The following table gives density and band gap for 9 crystals that contain iodine. These are calculated values, obtained with CP2K 2026.2 at the rev-vdW-DF2 level.

| crystal | density (g/cm³) | band gap (eV) |
|---|---|---|
| RbI (rock salt) | 3.56 | 3.592 |
| SbI3 (P-31m) | 4.93 | 1.757 |
| HgPI2N (Amm2) | 5.12 | 1.051 |
| HgAsI2N (Amm2) | 5.48 | 1.108 |
| Bi2Se2IBr (Pmn2_1) | 6.66 | 1.309 |
| BiSeI (Pnma) | 6.72 | 1.353 |
| Hg2IF (I4mm) | 7.51 | 1.535 |
| Ta2PIN2 (Pc) | 7.57 | 0.000 |
| WMoAs2I2 (P-6m2) | 8.29 | 0.000 |

Of the crystals listed, WMoAs2I2 has the highest density (8.29 g/cm³) and RbI the lowest (3.56 g/cm³). On the whole, crystals with a larger band gap have a lower density. This does not hold for every pair. Hg2IF has the larger band gap (1.535 eV against 1.051 eV for HgPI2N), yet its density is higher: 7.51 g/cm³ against 5.12 g/cm³. BiSeI and HgAsI2N should be flagged as well. In spite of the larger band gap of BiSeI (1.353 eV, compared with 1.108 eV for HgAsI2N), the density of BiSeI is higher, at 6.72 g/cm³ against 5.48 g/cm³.